The table below gives the electron affinity, minimum direct gap and ionisation energy of 11 single layers, calculated with HSEsol in VASP. Before these calculations, all structures were relaxed with PBE+D3(BJ).

| crystal | electron affinity (eV) | minimum direct gap (eV) | ionisation energy (eV) |
|---|---|---|---|
| MgCl2 | 1.857 | 7.376 | 9.23 |
| CdHgCl4 | 4.675 | 3.955 | 8.63 |
| GaS | 3.623 | 3.647 | 6.91 |
| TiCdCl6 | 5.439 | 3.360 | 8.76 |
| ZrNCl | 4.505 | 3.215 | 7.40 |
| NiO2 | 6.945 | 3.140 | 9.79 |
| PtS2 | 4.438 | 2.825 | 7.13 |
| ZrHfS4 | 5.132 | 1.866 | 6.96 |
| HfSeS | 4.952 | 1.470 | 6.36 |
| Sb2Se3 | 4.299 | 1.342 | 5.64 |
| Sb2S3 | 5.039 | 1.341 | 6.18 |

The largest minimum direct gap in the table belongs to MgCl2, at 7.376 eV, and the smallest to Sb2S3, at 1.341 eV. Crystals with a larger minimum direct gap tend to have a higher ionisation energy as well. One exception is CdHgCl4. Its minimum direct gap of 3.955 eV is larger than the 3.140 eV of NiO2, but its ionisation energy, 8.63 eV, is lower than that of NiO2, 9.79 eV. On average, the minimum direct gap is 4.476 eV for the 4 crystals that contain chlorine, and 2.233 eV for the rest.